# Results for crystals of space group Amm2: densities of states near the Fermi level

Using VASP with MS2, I calculated the densities of states near the Fermi level of 12 crystals of space group Amm2, and these are the values. Before these calculations, the structures were relaxed with r2SCAN. Unlike the other columns, the mean atomic mass follows directly from the formula.

| crystal | DOS within 0.2 eV of the Fermi level (states/eV per atom) | mean atomic mass (u) |
|---|---|---|
| LiAg3Pd2H4 | 0.125 | 55 |
| Al4Ag3 | 0.300 | 62 |
| Ga4Ag3 | 0.317 | 86 |
| ZrNbGe2O6 | 0.337 | 43 |
| In4Ag3 | 0.353 | 112 |
| TiAl6Ru3 | 0.369 | 51 |
| NiCu5Sn2 | 0.393 | 77 |
| TiVSi4 | 0.444 | 35 |
| LiNi3Cu3Sn | 0.505 | 62 |
| La2Hg3Pt3 | 0.519 | 183 |
| TiWSi4 | 0.547 | 57 |
| TiTaNb2Ru4 | 0.931 | 102 |

The mean atomic mass and the density of states near the Fermi level do not appear to be related in any clear way here. Replacing one element by the next in its group, as in Al4Ag3 0.300 states/eV per atom, Ga4Ag3 0.317 states/eV per atom, In4Ag3 0.353 states/eV per atom, raises the density of states near the Fermi level at each step.

The mean density of states near the Fermi level is 0.274 states/eV per atom for the 4 crystals that contain silver and 0.506 states/eV per atom for the remaining ones. The highest density of states near the Fermi level I found is that of TiTaNb2Ru4 (0.931 states/eV per atom). The lowest density of states near the Fermi level is that of LiAg3Pd2H4 (0.125 states/eV per atom).